### Calculated degree of spin polarisation near the Fermi level and density of states near the Fermi level of crystals of space group P3m1

GPAW 26.7.0 calculations with PBE give the degree of spin polarisation near the Fermi level and density of states near the Fermi level listed here for 10 crystals of space group P3m1. The structures used here are PBEsol relaxations. The mean atomic mass is not a calculated result. It follows from the formula.

```
crystal,mean atomic mass (u),degree of spin polarisation (%),DOS within 0.2 eV of the Fermi level (states/eV per atom)
Co5CuPt2,94,60.6,0.866
GaCo3Cu4,63,43.5,0.565
CoNiPt,104,69.2,1.130
Cr3PtTe3Se,102,45.1,0.575
Co3Cu4Pt,78,45.2,0.600
CrW3MoN5,77,17.0,0.641
AlCoCu2,53,38.2,0.707
CrCuTeSe,81,67.1,0.231
FeCoCu,59,38.3,1.051
MnCrTeS,67,63.3,0.537
```

The highest density of states near the Fermi level belongs to CoNiPt (1.130 states/eV per atom), the lowest to CrCuTeSe (0.231 states/eV per atom). In this table the density of states near the Fermi level and the degree of spin polarisation near the Fermi level show no clear relation. Mean density of states near the Fermi level: 0.448 states/eV per atom for the 3 crystals that contain tellurium, 0.794 states/eV per atom for the rest.